SIESTA was used to calculate the volume per atom, density of states near the Fermi level, maximum zone-centre phonon frequency without LO shift and lattice parameter c of 8 crystals of the NiAs type with LDA, and the results were entered in the table.

| crystal | volume per atom (Å³) | DOS within 0.2 eV of the Fermi level (states/eV per atom) | max. phonon at Γ, no LO shift (cm⁻¹) | c (Å) |
|---|---|---|---|---|
| TiAs | 16.918 | 0.801 | 296 | 6.070 |
| PtSb | 20.464 | 0.443 | 187 | 5.425 |
| PtSn | 19.812 | 0.364 | 194 | 5.401 |
| PtGe | 16.787 | 0.442 | 212 | 5.339 |
| CuS | 13.902 | 0.667 | 292 | 5.147 |
| NiTe | 17.539 | 0.601 | 222 | 5.141 |
| NiAs | 13.620 | 0.561 | 296 | 4.900 |
| SiC | 8.266 | 0.121 | 778 | 4.725 |

The table showed a tendency for crystals of larger lattice parameter c to have a larger volume per atom. Compared with PtSn, TiAs had a larger lattice parameter c, 6.070 Å against 5.401 Å, but a smaller volume per atom, 16.918 Å³ against 19.812 Å³, contrary to the tendency. The tendency did not hold for PtGe and NiTe either. Of the two, PtGe had the larger lattice parameter c (5.339 Å, against 5.141 Å for NiTe), and yet the volume per atom of PtGe, 16.787 Å³, was smaller than the 17.539 Å³ of NiTe. No crystal in the table exceeded TiAs in lattice parameter c, which came to 6.070 Å, and none fell below SiC, at 4.725 Å.

Calculations with LDA usually give slightly smaller volumes than measured, and hence slightly higher densities.